Calculated formation energy, volume per atom, density and maximum atomic spin moment of crystals that contain iodine

Listed here are 10 crystals that contain iodine together with their formation energy, volume per atom, density and maximum atomic spin moment. The calculations used rev-vdW-DF2 as implemented in VASP.

```
crystal    structure  formation energy (eV/atom)  volume per atom (Å³)  density (g/cm³)  max. spin moment of an atom (μB)
FeI3        P6_3/mcm                     −0.4100                 31.26             5.80                              1.05
FeIBr            R3m                     −0.4837                 27.16             5.35                              3.39
Na2ReI6          R-3                     −0.7974                 35.69             5.14                              2.29
Ti2I3Cl3        Amm2                     −1.4560                 30.03             4.03                              0.12
LiFeI4          C2/m                     −0.7500                 30.85             5.12                              3.38
MnBi2P2I2       R-3m                     −0.1880                 27.67             6.76                              4.06
CoI2O8           R-3                     −0.3535                 14.41             4.62                              0.07
CrFeI4            Cm                     −0.4377                 30.96             5.50                              3.62
Cr2SeI2O        Pmm2                     −0.7117                 23.72             5.28                              3.12
Cr2SI2O         Pmm2                     −0.8891                 22.95             4.89                              2.96
```

MnBi2P2I2 and CoI2O8 mark the two ends of the range in maximum atomic spin moment, with 4.06 μB and 0.07 μB. On the whole, density follows maximum atomic spin moment: where the maximum atomic spin moment is larger, the density tends to be higher. Compare LiFeI4 with FeI3. LiFeI4 has the larger maximum atomic spin moment, 3.38 μB against 1.05 μB, and still its density of 5.12 g/cm³ is lower than the 5.80 g/cm³ of FeI3.